# Density and mean nearest-neighbour distance of elemental crystals

Here we look at 11 elemental crystals. Their density and mean nearest-neighbour distance were calculated with PET-MAD-S 1.6+D3(BJ), using UPET 0.3.1, and are given in the table.

| crystal | density (g/cm³) | mean nearest-neighbour distance (Å) |
|---|---|---|
| N (R-3c) | 1.1 | 1.092 |
| N (Pa-3) | 1.1 | 1.092 |
| N (P4_2/mnm) | 1.1 | 1.092 |
| O (P3_221) | 2.4 | 1.432 |
| C (P6_3/mmc) | 3.6 | 1.534 |
| Cl (Cmce) | 2.2 | 2.014 |
| S (P3_121) | 2.1 | 2.067 |
| Se (P3_121) | 4.8 | 2.375 |
| Ge (P6_3/mmc) | 5.3 | 2.450 |
| I (Cmce) | 5.2 | 2.782 |
| Te (P3_121) | 6.1 | 2.840 |

Most of the time, the crystals whose density is higher are also the ones whose mean nearest-neighbour distance is larger. One case that goes against this is O compared with S. With a density of 2.4 g/cm³ against 2.1 g/cm³, O has the higher density, but its mean nearest-neighbour distance of 1.432 Å is smaller than the 2.067 Å of S.